### Tin-doped crystals that contain oxygen: substitution energy and density of states near the Fermi level

Using VASP with PBE, we calculated the substitution energy and density of states near the Fermi level of 6 tin-doped crystals that contain oxygen. The results are tabulated here.

```
crystal       crystal structure                      defect  substitution energy (eV)  DOS within 0.4 eV of the Fermi level (states/eV per atom)
Sr2TiTaO6                P4/mmm  Sn-doped, cell of 40 atoms                       5.6                                                      0.229
Ba2Hg3Pd7O14               C2/m  Sn-doped, cell of 26 atoms                      -1.1                                                      0.217
TiAlO3                      R-3  Sn-doped, cell of 40 atoms                       4.9                                                      0.213
Ba2TiNbO6                P4/mmm  Sn-doped, cell of 40 atoms                       5.0                                                      0.227
Ag5Pb2O6                  P-31m  Sn-doped, cell of 26 atoms                      -1.9                                                      0.126
Al3In2CuO8                   Cm  Sn-doped, cell of 28 atoms                       1.1                                                      0.051
```

A higher density of states near the Fermi level mostly goes with a higher substitution energy, though not in every case. Compared with Sn-doped TiAlO3, Sn-doped Ba2Hg3Pd7O14 has a higher density of states near the Fermi level (0.217 states/eV per atom versus 0.213 states/eV per atom) and yet a lower substitution energy (-1.1 eV versus 4.9 eV). Sn-doped Ba2Hg3Pd7O14 and Sn-doped TiAlO3 have nearly equal densities of states near the Fermi level (0.217 states/eV per atom and 0.213 states/eV per atom) but clearly different substitution energies (-1.1 eV and 4.9 eV). The defects considered are neutral. Their energies are given for atoms exchanged with the pure elements.